### Computed effective electron mass, mean nearest-neighbour distance and density of crystals that contain mercury

The following table covers 20 crystals that contain mercury. It shows their calculated effective electron mass, mean nearest-neighbour distance and density, obtained with PBE+D3(BJ) in VASP. Keep in mind that the mean atomic mass is fixed by the formula. It is not an outcome of the calculations.

```
crystal	structure	mean atomic mass (u)	electron mass (mₑ)	mean nearest-neighbour distance (Å)	density (g/cm³)
HgO	P3_121	108.29	1.89	2.071	10.6
HgBiO2	C2/m	110.39	0.29	2.228	9.4
Hg2GeO4	Fddd	76.83	0.45	1.875	8.5
Hg3TeS2	C2	132.25	0.52	2.472	8.4
Hg2TeO3	Pma2	96.13	0.67	2.013	8.0
HgPbSe2	R3m	141.43	0.99	2.722	7.3
HgIF	P-4m2	115.50	0.14	2.550	7.2
BeCdHgTe3	P3m1	117.47	0.06	2.623	6.4
CdHg3I8	P-42m	144.12	0.20	2.828	6.0
CdHg3I5Br3	Pmm2	132.37	0.21	2.743	5.8
CdHg3I2Br6	Pmm2	120.62	0.23	2.689	5.7
Hg3Bi2S2Cl8	C2/m	91.16	1.51	2.604	5.7
CdHg3Br8	P-42m	112.78	0.26	2.652	5.6
CdHgI2Br2	Pmm2	121.10	0.25	2.720	5.5
HgSbS3	P-1	83.71	0.22	2.393	5.4
Cd2Hg2I5Cl3	Pmm2	113.90	0.26	2.702	5.4
Zn2CdHgS4	P3m1	71.50	0.11	2.386	5.3
Cd3HgBr3Cl5	Cm	79.57	0.43	2.697	4.9
MgHgBr2Cl2	Cm	75.93	0.42	2.610	4.8
ZnHgCl4	P-4m2	67.96	0.49	2.416	4.3
```

The mean nearest-neighbour distance is largest for CdHg3I8 (2.828 Å) and smallest for Hg2GeO4 (1.875 Å). On the whole, a larger mean nearest-neighbour distance goes with a higher mean atomic mass in this table. A few crystals may not follow this. Cd3HgBr3Cl5 and Hg3TeS2 go against this tendency. Cd3HgBr3Cl5 has the larger mean nearest-neighbour distance of the two (2.697 Å and 2.472 Å), but its mean atomic mass of 79.57 u is lower than that of Hg3TeS2, which is 132.25 u. Cd2Hg2I5Cl3 has a mean nearest-neighbour distance of 2.702 Å and Cd3HgBr3Cl5 one of 2.697 Å, so the two are nearly equal in this respect. Their mean atomic mass tells a different story: 113.90 u for Cd2Hg2I5Cl3, 79.57 u for Cd3HgBr3Cl5.